Using PET-MAD-S 1.6 in UPET, we calculated the mean nearest-neighbour distance and surface energy of 12 films that contain selenium, and the results are listed below.

| crystal | crystal structure | film | mean nearest-neighbour distance (Å) | surface energy (J/m²) |
|---|---|---|---|---|
| Cu2GeSe3(010) | Cc | 5.9 Å | 2.3561 | 0.368 |
| GaAgSeS(010) | Cc | 12.3 Å | 2.3741 | 0.389 |
| MgZnSe2(11-20) | P3m1 | 4.1 Å | 2.4098 | 0.387 |
| ZnPbSeS(10-10) | P6_3mc | 6.8 Å | 2.5022 | 0.155 |
| PtTeSe(11-20) | P3m1 | 7.8 Å | 2.5252 | 0.975 |
| InAgSe2(110) | I-42d | 10.7 Å | 2.5753 | 0.332 |
| AgSnSe2(11-20) | R-3m | 4.1 Å | 2.5784 | 0.334 |
| NaNbSeS(11-20) | P-6m2 | 3.4 Å | 2.5821 | 0.971 |
| BaAgSeF(100) | P4/nmm | 4.3 Å | 2.5901 | 0.602 |
| Pb2SeS(11-20) | R-3m | 8.5 Å | 2.7675 | 0.277 |
| Pb3TeSe2(010) | P2_1/m | 4.4 Å | 2.8611 | 0.215 |
| CaSe(001) | rock salt | 11.8 Å | 2.9365 | 0.438 |

- For mean nearest-neighbour distance, the extremes are CaSe(001) (2.9365 Å), with the largest value, and Cu2GeSe3(010) (2.3561 Å), with the smallest value.
- There is no obvious link between mean nearest-neighbour distance and surface energy among these crystals.
- Despite nearly matching mean nearest-neighbour distance (2.5753 Å for InAgSe2(110), 2.5821 Å for NaNbSeS(11-20)), the two differ clearly in surface energy, with 0.332 J/m² and 0.971 J/m².